The table lists the elastic constant C33, elastic constant C11 and shear modulus of 17 crystals of space group P6_3/mmc, calculated with PBEsol in VASP.

| crystal | C33 (GPa) | C11 (GPa) | shear modulus (GPa) |
|---|---|---|---|
| K3Bi | 26.4 | 21.7 | 5.9 |
| SrMg2 | 56.3 | 49.9 | 17.5 |
| RbLiS | 45.4 | 59.4 | 19.4 |
| RbAuTe | 30.7 | 82.1 | 14.6 |
| KAuTe | 27.3 | 96.7 | 16.8 |
| NaAuTe | 25.3 | 111.8 | 13.6 |
| AlAuS2 | 352.0 | 112.9 | 31.3 |
| NaNbSe2 | 114.4 | 138.0 | 42.8 |
| KNbS2 | 165.8 | 147.9 | 50.1 |
| Nb2SN | 313.1 | 179.9 | 37.0 |
| Cu | 285.7 | 256.6 | 57.2 |
| HfTiSi | 246.4 | 272.0 | 85.7 |
| Nb2AlN | 353.9 | 332.1 | 118.9 |
| Nb2AsC | 361.9 | 359.5 | 132.5 |
| Nb2RuC | 470.9 | 392.0 | 87.0 |
| NbMnC2 | 729.1 | 453.0 | 170.7 |
| OsB2 | 920.8 | 485.9 | 193.6 |

OsB2 has the highest elastic constant C11 in the table, 485.9 GPa, and K3Bi has the lowest, 21.7 GPa. The elastic constant C11 and the shear modulus tend to rise together: a higher elastic constant C11 usually goes with a higher shear modulus. Compared with SrMg2, NaAuTe has a higher elastic constant C11 (111.8 GPa against 49.9 GPa) but a lower shear modulus (13.6 GPa against 17.5 GPa), which runs against the trend. Each step down the group in the series NaAuTe 111.8 GPa, KAuTe 96.7 GPa, RbAuTe 82.1 GPa leads to a lower elastic constant C11. Grouping the crystals shows that the 3 which contain carbon reach a mean elastic constant C11 of 401.5 GPa, against 167.6 GPa for the others.